Crystals of four elements, maximum atomic spin moment, mean nearest-neighbour distance and density

The table gives maximum atomic spin moment, mean nearest-neighbour distance and density for 10 crystals of four elements, calculated with PBE in VASP 6.6.1.

```
crystal     structure  max. spin moment of an atom (μB)  mean nearest-neighbour distance (Å)  density (g/cm³)
MnFeNi3Pt3       P4mm                              3.53                                2.583            13.64
Ti3CrFe4S8      P-3m1                              2.72                                2.425             4.84
SrMnSO           Pmmm                              3.67                                2.315             4.06
HfRuPb2O6       Fm-3m                              1.39                                2.169             9.86
Sr2YRuO6          R-3                              1.98                                2.113             5.46
Fe2CuPdN       P4/mmm                              2.61                                2.086             8.44
Mg2Co3HgO6       P3m1                              2.67                                2.071             6.74
Nb2VWO8          Pmmm                              1.65                                2.001             6.61
Ti2AlRuO6          R3                              0.47                                1.936             5.23
HfTi2VO8           Cm                              0.93                                1.878             4.94
```

Mean nearest-neighbour distance and maximum atomic spin moment tend to rise together in this table. The tendency fails for HfRuPb2O6 and Mg2Co3HgO6: mean nearest-neighbour distance 2.169 Å against 2.071 Å, maximum atomic spin moment 1.39 μB against 2.67 μB. The crystal with the larger mean nearest-neighbour distance, HfRuPb2O6, has the smaller maximum atomic spin moment. Maximum atomic spin moment ranges from 0.47 μB for Ti2AlRuO6 to 3.67 μB for SrMnSO. Split by whether they contain ruthenium, the crystals give mean maximum atomic spin moments of 1.28 μB for the 3 that do and 2.54 μB for the others.